# Computed lattice parameter a and formation energy of crystals of space group P2_1/c that contain selenium

We computed lattice parameter a and formation energy with r2SCAN in the unnamed plane-wave code for 10 crystals of space group P2_1/c that contain selenium, and the table gives the results. The formula alone gives the mean atomic mass, so that column does not depend on the calculations.

```
crystal     a (Å)  mean atomic mass (u)  formation energy (eV/atom)
FeAsSe     5.8964                    70                      -0.206
RuPSe      5.9359                    70                      -0.540
PdPtSe4    6.2236                   103                      -0.239
TiSe2      6.2334                    69                      -1.106
TaInSe2S2  6.3855                    86                      -0.639
HfSe2      6.3906                   112                      -1.395
IrSnSe     6.4387                   130                      -0.458
ZrSe2      6.4535                    83                      -1.473
NbVSe4     6.6429                    77                      -0.807
Li2SeO4    8.6706                    22                      -1.561
```

For most of these crystals, a larger lattice parameter a goes along with a lower formation energy. The tendency does not hold for IrSnSe and TiSe2. The lattice parameter a is 6.4387 Å for IrSnSe and 6.2334 Å for TiSe2, while the formation energy is -0.458 eV/atom and -1.106 eV/atom respectively, so the formation energy of IrSnSe is higher. Compare IrSnSe and ZrSe2: almost equal in lattice parameter a (6.4387 Å against 6.4535 Å), but well apart in formation energy (-0.458 eV/atom against -1.473 eV/atom).